The following table presents the bulk modulus and mean nearest-neighbour distance of 10 crystals that contain tellurium, as calculated with PET-OMat-S using UPET. The column for mean atomic mass is derived from the composition of each crystal rather than from the calculations.

```
crystal      structure  bulk modulus (GPa)  mean atomic mass (u)  mean nearest-neighbour distance (Å)
Zr12MnNiTe4      P-62m              105.37                    95                                2.817
Zn2Cd3TeS4       I-4m2               53.28                    72                                2.497
Be4CdTe5         I-4m2               50.23                    79                                2.505
TiWSnTe6            Cm               16.46                   124                                2.778
MgCd2Te3          P3m1               35.24                   105                                2.844
Ag4TeSe3S2          Cm               54.43                    86                                2.661
AgInTe2            R3m               33.40                   119                                2.805
Sr2MnTeO6         C2/m              118.59                    45                                2.095
Pd4Te7S             R3               66.82                   113                                2.692
AlGaAg2Te4          Pc               41.17                   103                                2.699
```

Among the crystals in the table, Sr2MnTeO6 has the highest bulk modulus, at 118.59 GPa, and TiWSnTe6 has the lowest bulk modulus, at 16.46 GPa. As a rule, though with some deviations, the crystals whose mean atomic mass is higher are those whose bulk modulus is lower. Zr12MnNiTe4 and Zn2Cd3TeS4 do not follow the tendency. The mean atomic mass is 95 u for Zr12MnNiTe4 and 72 u for Zn2Cd3TeS4, so higher for Zr12MnNiTe4, while the bulk modulus of Zr12MnNiTe4 (105.37 GPa) is higher than that of Zn2Cd3TeS4 (53.28 GPa).